For 6 crystals that contain lead, we calculate the volume per atom, effective hole mass and effective electron mass with rev-vdW-DF2, running the calculations in VASP 6.6.1, and collect the results in the table below.

| crystal | structure | volume per atom (Å³) | hole mass (mₑ) | electron mass (mₑ) |
|---|---|---|---|---|
| VPb3PO8 | R3m | 14.12 | 1.814 | 1.2 |
| SnPbO2 | Pma2 | 18.78 | 1.247 | 0.4 |
| SnPbI2F2 | P4mm | 26.08 | 0.876 | 0.4 |
| HfPbO3 | P4mm | 14.24 | 0.577 | 0.3 |
| GePbSeS | Pm | 25.50 | 0.309 | 0.4 |
| PbTe | Cmcm | 33.95 | 0.173 | 0.2 |

PbTe has the largest volume per atom in the table, 33.95 Å³, while VPb3PO8 has the smallest, 14.12 Å³. Crystals with a larger volume per atom mostly have a smaller effective hole mass. With a volume per atom of 18.78 Å³, SnPbO2 outranks HfPbO3 at 14.24 Å³. Its effective hole mass, however, comes out larger: 1.247 mₑ for SnPbO2 against 0.577 mₑ for HfPbO3. With a volume per atom of 14.12 Å³ against 14.24 Å³, VPb3PO8 and HfPbO3 look alike, yet their effective hole masses differ clearly: 1.814 mₑ for VPb3PO8, 0.577 mₑ for HfPbO3.